**Crystals that contain aluminium, calculated minimum direct gap and effective hole mass**

Values of minimum direct gap and effective hole mass for 9 crystals that contain aluminium are given below. They were calculated with SIESTA at the PBE level. The geometries used here come from a prior LDA relaxation. The mean atomic mass needs no calculation. It is fixed by the formula.

| crystal | mean atomic mass (u) | minimum direct gap (eV) | hole mass (mₑ) |
|---|---|---|---|
| Al4Sb2AsP (Ama2) | 57 | 0.96 | 0.24 |
| GaAlSb2 (Cm) | 85 | 0.63 | 0.14 |
| Sc2AlIn3N6 (C2/m) | 45 | 2.69 | 0.48 |
| NbAlSiGeO8 (I-4m2) | 29 | 3.79 | 2.25 |
| AlIn4As2P3 (R3m) | 73 | 0.76 | 0.14 |
| ScAl2InN4 (P3m1) | 34 | 1.77 | 0.83 |
| ScAlO3 (R3c) | 24 | 4.95 | 1.11 |
| Sc3AlIn2N6 (C2/m) | 40 | 0.90 | 0.31 |
| Sc2AlGaO6 (P-6m2) | 28 | 3.59 | 1.12 |

Mean effective hole mass: 1.49 mₑ for the 3 crystals that contain oxygen, 0.36 mₑ for the rest. A larger minimum direct gap tends to go with a larger effective hole mass. This is a tendency, not a strict rule. An exception: Al4Sb2AsP has a larger minimum direct gap than Sc3AlIn2N6 (0.96 eV against 0.90 eV), yet its effective hole mass of 0.24 mₑ is smaller than the 0.31 mₑ of Sc3AlIn2N6.